The table lists the electron affinity and ionisation energy of 8 films with (11-20) faces, calculated with HSE06 in the unnamed code. Before these calculations, all structures had been relaxed with r2SCAN.

```
crystal            crystal structure   film  electron affinity (eV)  ionisation energy (eV)
MnNiF6(11-20)                    R-3  9.9 Å                    8.64                    9.10
AlInP2(11-20)                    R3m  6.0 Å                    4.59                    5.94
GaInAs2(11-20)                   R3m  8.3 Å                    3.64                    5.33
HgGeS(11-20)                    P3m1  8.9 Å                    4.27                    5.33
In4CdSb4S(11-20)                 R3m  6.8 Å                    4.14                    5.09
Al3InBAs5(11-20)                 R3m  5.9 Å                    4.41                    5.02
NaCoO2(11-20)                   R-3m  8.7 Å                    2.37                    4.92
Ga2InB2Sb5(11-20)                R3m  8.2 Å                    4.12                    4.86
```

Most crystals with a higher ionisation energy also show a larger electron affinity, although the pattern is not strict. Against this tendency, GaInAs2(11-20) combines a higher ionisation energy than Al3InBAs5(11-20) (5.33 eV against 5.02 eV) with an electron affinity that is smaller (3.64 eV against 4.41 eV). Of all entries, MnNiF6(11-20) has the largest electron affinity, 8.64 eV, and NaCoO2(11-20) the smallest, 2.37 eV.